# Computed mean nearest-neighbour distance, elastic constant C33 and effective electron mass of crystals of space group P3m1

The mean nearest-neighbour distance, elastic constant C33 and effective electron mass in the following table were computed in VASP with r2SCAN, for 14 crystals of space group P3m1.

```
crystal     mean nearest-neighbour distance (Å)  C33 (GPa)  electron mass (mₑ)
AlGa2N3                                    1.92     427.32               0.217
Al2InAs3                                   2.48     139.70               0.095
Cd2SeS                                     2.58      87.93               0.121
ScAlGaN3                                   2.11     541.16               0.505
AlInAs2                                    2.50     139.47               0.082
MgGeN2                                     1.87     293.20               0.159
MgSnPbSe3                                  2.91      90.65               0.258
Pb3TeSeS                                   3.08      71.53               0.157
InAlN2                                     1.95     351.31               0.174
Pb2SeS                                     2.90      67.99               0.209
Cd2TeSe                                    2.71      74.65               0.091
MgBeCd2Te4                                 2.68      86.81               0.149
AlInSbP                                    2.50     131.56               0.102
AlBSbP                                     2.16     233.82               0.264
```

As a rule, a larger mean nearest-neighbour distance goes with a lower elastic constant C33 in this table, with some exceptions. ScAlGaN3 and MgGeN2 go against this. The mean nearest-neighbour distance of ScAlGaN3 is larger (2.11 Å against 1.87 Å), but its elastic constant C33 is higher than that of MgGeN2 (541.16 GPa against 293.20 GPa). ScAlGaN3 has the highest elastic constant C33 in the table, 541.16 GPa, and Pb2SeS the lowest, 67.99 GPa. If you separate the 4 crystals that contain nitrogen from the others, the mean elastic constant C33 comes to 403.25 GPa for them and 112.41 GPa for the rest.